Maximum atomic spin moments for a set of crystals of three elements

Below are 9 crystals of three elements with their maximum atomic spin moments. The values come from calculations with vdW-DF-cx, run in SIESTA 5.4.2. Before these calculations, the structures were relaxed with PBE. The calculations do not give the mean atomic mass. The formula does.

```
crystal                    mean atomic mass (u)  max. spin moment of an atom (μB)
MnNi5Pt6 (P4/mmm)                        126.57                               3.7
CaMnSe3 (I4/mcm)                          66.39                               3.1
MnFePd (I4mm)                             72.40                               2.5
MnFeCo (I4mm)                             56.57                               1.7
LaCrGe3 (P6_3/mmc)                        81.76                               1.5
SrRuO3 (cubic perovskite)                 47.34                               1.1
Ta3VS10 (P4mm)                            65.31                               0.7
TaRuO4 (P2_1/c)                           57.67                               0.6
YFe2B2 (I4/mmm)                           44.44                               0.6
```

The maximum atomic spin moment and the mean atomic mass tend to rise together. A larger maximum atomic spin moment mostly goes with a higher mean atomic mass. One exception is CaMnSe3. It has a larger maximum atomic spin moment than LaCrGe3 (3.1 μB against 1.5 μB), but a lower mean atomic mass (66.39 u against 81.76 u). Compare also MnFeCo with Ta3VS10. MnFeCo has the larger maximum atomic spin moment of the two (1.7 μB and 0.7 μB). Even so, the mean atomic mass of MnFeCo is lower: 56.57 u, against 65.31 u for Ta3VS10. Among the crystals, 4 contain manganese. On average, their maximum atomic spin moment is 2.8 μB. The remaining crystals average 0.9 μB.